**Table of density of states near the Fermi level, density and volume per atom for crystals that contain nickel**

Entries: 8 crystals that contain nickel. For each, density of states near the Fermi level, density and volume per atom as calculated with SCAN+rVV10 (VASP).

\begin{tabular}{lrrrr}
\hline
crystal & structure & DOS within 0.2 eV of the Fermi level (states/eV per atom) & density (g/cm³) & volume per atom (Å³) \\
\hline
NiO & CsCl type & 1.0 & 7.23 & 8.57 \\
NiAuSnSb & P3m1 & 0.4 & 10.68 & 19.28 \\
Ti2Ni & I4/mcm & 1.4 & 5.90 & 14.49 \\
NbAl5Ni2 & I4/mmm & 0.3 & 5.26 & 13.62 \\
InNiAuSn & P3m1 & 0.4 & 10.72 & 18.94 \\
TiNiSi & P-62m & 0.6 & 5.82 & 12.80 \\
Hf2Ni & I4/mcm & 0.9 & 13.51 & 17.03 \\
Zr2Ni & I4/mcm & 0.9 & 7.42 & 17.98 \\
\hline
\end{tabular}

NiAuSnSb has the largest volume per atom in the table, 19.28 Å³. NiO has the smallest, 8.57 Å³. Crystals with a larger volume per atom mostly have a higher density as well.

NiAuSnSb vs Hf2Ni: the volume per atom of NiAuSnSb is larger (19.28 Å³ vs 17.03 Å³), its density lower (10.68 g/cm³ vs 13.51 g/cm³). Contrary to the trend. NbAl5Ni2 against NiO is a further case. The volume per atom of NbAl5Ni2 is larger (13.62 Å³ against 8.57 Å³), while its density, at 5.26 g/cm³, is lower than the 7.23 g/cm³ found for NiO. Dividing the mean atomic mass (u) by the volume per atom (Å³) and multiplying by 1.6605 yields the density in g/cm³. Ti2Ni 14.49 Å³, Zr2Ni 17.98 Å³, Hf2Ni 17.03 Å³. No steady trend in volume per atom down the group.